**Calculated volume per atom, band gap, density and formation energy of crystals of space group I-4m2 that contain oxygen**

In this example we consider 10 crystals of space group I-4m2 that contain oxygen. For each of them the volume per atom, band gap, density and formation energy were calculated at the PBEsol level using VASP, and the results are collected in the following table.

```json
[
  {"crystal": "CdCu4O5", "volume per atom (Å³)": 11.97, "band gap (eV)": 0.000, "density (g/cm³)": 6.20, "formation energy (eV/atom)": -0.5559},
  {"crystal": "Sc3Ti2N3O4", "volume per atom (Å³)": 11.17, "band gap (eV)": 0.405, "density (g/cm³)": 4.17, "formation energy (eV/atom)": -2.3047},
  {"crystal": "Mg2Sn3O5", "volume per atom (Å³)": 16.32, "band gap (eV)": 0.000, "density (g/cm³)": 4.93, "formation energy (eV/atom)": -1.6462},
  {"crystal": "ZrSiO4", "volume per atom (Å³)": 11.41, "band gap (eV)": 3.361, "density (g/cm³)": 4.45, "formation energy (eV/atom)": -2.9833},
  {"crystal": "YNbO4", "volume per atom (Å³)": 14.53, "band gap (eV)": 1.896, "density (g/cm³)": 4.68, "formation energy (eV/atom)": -3.1826},
  {"crystal": "NbAlSi2O8", "volume per atom (Å³)": 9.72, "band gap (eV)": 3.169, "density (g/cm³)": 4.33, "formation energy (eV/atom)": -2.7919},
  {"crystal": "Li2PdPbO4", "volume per atom (Å³)": 11.03, "band gap (eV)": 0.000, "density (g/cm³)": 7.37, "formation energy (eV/atom)": -1.2016},
  {"crystal": "Y2AsPO8", "volume per atom (Å³)": 12.50, "band gap (eV)": 4.217, "density (g/cm³)": 4.56, "formation energy (eV/atom)": -2.8127},
  {"crystal": "ZrSi2GeO8", "volume per atom (Å³)": 10.22, "band gap (eV)": 1.555, "density (g/cm³)": 4.71, "formation energy (eV/atom)": -2.5726},
  {"crystal": "BaCu4PbO4", "volume per atom (Å³)": 15.54, "band gap (eV)": 1.395, "density (g/cm³)": 7.08, "formation energy (eV/atom)": -1.0091}
]
```

- In most cases, a crystal whose density is higher also has a formation energy that is higher.
- The tendency does not hold for every pair. Compare YNbO4 and Sc3Ti2N3O4: YNbO4 has the higher density (4.68 g/cm³ against 4.17 g/cm³), while its formation energy is lower (−3.1826 eV/atom against −2.3047 eV/atom).
- It is useful to divide the table into two groups. For the 3 crystals that contain silicon, the mean density is 4.50 g/cm³. For the other crystals it is 5.57 g/cm³.